Results for crystals that contain oxygen: minimum optical phonon frequency, maximum zone-centre phonon frequency without LO shift, mean nearest-neighbour distance and density

The values of minimum optical phonon frequency, maximum zone-centre phonon frequency without LO shift, mean nearest-neighbour distance and density shown here for 13 crystals that contain oxygen were obtained from calculations with PBEsol+U, run in SIESTA.

\begin{tabular}{lrrrr}
\hline
crystal & min. optical phonon at Γ (cm⁻¹) & max. phonon at Γ, no LO shift (cm⁻¹) & mean nearest-neighbour distance (Å) & density (g/cm³) \\
\hline
TaSbO5 (Pmmm) & -128.51 & 955.34 & 1.95 & 6.46 \\
SiO2 (rutile) & 198.24 & 931.31 & 1.77 & 4.21 \\
TiSiO4 (Cmmm) & 150.81 & 854.53 & 1.83 & 4.20 \\
Li2MoSnO6 (R-3) & 157.08 & 822.51 & 1.94 & 5.04 \\
GeO2 (rutile) & 97.35 & 803.66 & 1.90 & 5.98 \\
TiO2 (rutile) & 121.69 & 795.70 & 1.96 & 4.20 \\
SnO2 (rutile) & 46.98 & 722.64 & 2.09 & 6.64 \\
ScIn2Cu3O6 (P-3m1) & 23.35 & 719.08 & 1.92 & 5.76 \\
GaIn2Cu3O6 (P-3m1) & 25.87 & 718.61 & 1.92 & 6.25 \\
ZrGeO4 (I-4m2) & 149.53 & 717.72 & 1.95 & 4.96 \\
GaInCu2O4 (P-3m1) & 28.84 & 714.66 & 1.92 & 6.23 \\
Cu2PbO2 (I4\_1/amd) & -167.79 & 594.91 & 1.98 & 8.32 \\
Li2MnO2 (P-3m1) & 218.00 & 572.44 & 2.02 & 3.58 \\
\hline
\end{tabular}

- Crystals with a higher minimum optical phonon frequency tend to have a lower density, though not in every case.
- A departure from this pattern is seen for Li2MoSnO6 and TiO2. Their minimum optical phonon frequencies are 157.08 cm⁻¹ and 121.69 cm⁻¹, so Li2MoSnO6 has the higher minimum optical phonon frequency, but the densities are 5.04 g/cm³ and 4.20 g/cm³, so the density of Li2MoSnO6 is higher.
- Among the 4 crystals that contain copper, the minimum optical phonon frequency averages -22.43 cm⁻¹. For the remaining crystals, the average is 112.35 cm⁻¹.
- Of all the entries, Li2MnO2 reaches the highest minimum optical phonon frequency and Cu2PbO2 the lowest, with 218.00 cm⁻¹ and -167.79 cm⁻¹ respectively.

The phonon frequencies are tabulated below. Negative values in the table represent imaginary frequencies, so a structure that shows them is not stable as given.